We consider here 15 crystals that contain indium, whose band gaps were computed with PW91 in Quantum ESPRESSO and are listed in the table that follows. Structural relaxation had been carried out in advance with PBEsol. The mean atomic mass is not a result of the calculations but follows directly from the chemical formula. The band gaps obtained with PW91 are, as a rule, smaller than those found by experiment. It should be borne in mind that such calculations say nothing about whether every one of these crystals can be synthesised. Some are purely hypothetical.

```
crystal             mean atomic mass (u)  band gap (eV)
K4TaInCl12 (R-3m)                   48.8           1.71
AlGaIn2As2P2 (C2)                   67.3           0.81
In4Sb3P (P-43m)                    106.9           0.00
AlGaInP3 (P3m1)                     50.7           1.10
In2Cu3Ag3 (Pmm2)                    93.0           0.00
GaInAsN (P3m1)                      68.4           0.00
In2Ag3Au3 (Pmm2)                   143.0           0.00
Al2GaInP4 (Pm)                      45.3           1.34
AlInAsP (Pmm2)                      61.9           0.80
In2Cu2Ag3Au (Pmm2)                 109.7           0.00
AlInAsP (R3m)                       61.9           0.75
AlIn3P4 (P3m1)                      61.9           1.07
Al4GaInP6 (C222)                    39.9           1.62
AlIn3Bi4 (P3m1)                    150.9           0.00
In2TeS (Fmmm)                       97.3           0.00
```

In most cases, the crystal with the higher mean atomic mass of a given pair is the one with the smaller band gap. Compare AlGaIn2As2P2 with AlInAsP (R3m). With 67.3 u against 61.9 u, AlGaIn2As2P2 has a higher mean atomic mass, yet its band gap of 0.81 eV is larger than the 0.75 eV of AlInAsP (R3m). AlGaIn2As2P2 and GaInAsN have almost the same mean atomic mass (67.3 u and 68.4 u), but clearly different band gaps: 0.81 eV and 0.00 eV. The 3 crystals that contain silver have a mean band gap of 0.00 eV, the remainder one of 0.77 eV.